Films with (11-20) faces and their mean nearest-neighbour distance and surface energy

Calculations with PBE in the unnamed code provide the mean nearest-neighbour distance and surface energy of 10 films with (11-20) faces, which are given in the table below.

<table>
<tr><th>crystal</th><th>crystal structure</th><th>film</th><th>mean nearest-neighbour distance (Å)</th><th>surface energy (J/m²)</th></tr>
<tr><td>KNaGe7(11-20)</td><td>P3m1</td><td>12.6 Å</td><td>2.71</td><td>0.246</td></tr>
<tr><td>LuScPt2Bi2(11-20)</td><td>R3m</td><td>4.7 Å</td><td>2.67</td><td>0.914</td></tr>
<tr><td>Y2Ni2BiSb(11-20)</td><td>R3m</td><td>9.1 Å</td><td>2.66</td><td>1.154</td></tr>
<tr><td>CuAu(11-20)</td><td>WC type</td><td>4.3 Å</td><td>2.57</td><td>1.001</td></tr>
<tr><td>AlNi(11-20)</td><td>R-3m</td><td>5.5 Å</td><td>2.43</td><td>1.649</td></tr>
<tr><td>RbTlSnF6(11-20)</td><td>P3m1</td><td>6.2 Å</td><td>2.14</td><td>0.172</td></tr>
<tr><td>Ge3C(11-20)</td><td>P-6m2</td><td>3.6 Å</td><td>2.06</td><td>0.187</td></tr>
<tr><td>Si2GeC(11-20)</td><td>R3m</td><td>6.9 Å</td><td>2.01</td><td>0.541</td></tr>
<tr><td>Si3GeSn2C4(11-20)</td><td>P3m1</td><td>6.9 Å</td><td>1.98</td><td>1.092</td></tr>
<tr><td>Ga2CO(11-20)</td><td>P3m1</td><td>5.0 Å</td><td>1.94</td><td>1.173</td></tr>
</table>

The mean nearest-neighbour distance is largest for KNaGe7(11-20), at 2.71 Å, and smallest for Ga2CO(11-20), at 1.94 Å. The surface energy does not follow the mean nearest-neighbour distance in any evident way here.